### Calculated mean nearest-neighbour distance and basal-plane lattice thermal conductivity at 300 K of crystals of two elements

The table lists the mean nearest-neighbour distance and basal-plane lattice thermal conductivity at 300 K of 12 crystals of two elements, which I calculated with r2SCAN in the unnamed code.

```
crystal  structure  mean nearest-neighbour distance (Å)  basal-plane lattice thermal conductivity at 300 K (W/(m K))
Si7Ge          R3m                               2.3601                                                         86.8
BaSe3      P-42_1m                               2.6300                                                          1.1
Ge5Sn3         R3m                               2.5554                                                         14.5
AlP       P4_2/mnm                               2.3550                                                         45.7
GeTe           R3m                               2.8144                                                          4.3
Al2Se3      I4_1md                               2.3708                                                          3.8
Ge11Pb3        R3m                               2.5314                                                         11.9
BaO       P6_3/mmc                               2.6205                                                          5.8
In2S3       I4_1md                               2.4368                                                          2.3
Ge11Sn3        R3m                               2.5058                                                         24.7
Si11Ge        P3m1                               2.3588                                                         91.0
MgO       P4_2/mnm                               1.9511                                                         70.7
```

Most crystals with a larger mean nearest-neighbour distance have a lower basal-plane lattice thermal conductivity at 300 K. One exception is Ge5Sn3: its mean nearest-neighbour distance is larger than that of Al2Se3 (2.5554 Å against 2.3708 Å), yet its basal-plane lattice thermal conductivity at 300 K is higher (14.5 W/(m K) against 3.8 W/(m K)). The highest basal-plane lattice thermal conductivity at 300 K I found is that of Si11Ge (91.0 W/(m K)). The lowest basal-plane lattice thermal conductivity at 300 K is that of BaSe3 (1.1 W/(m K)).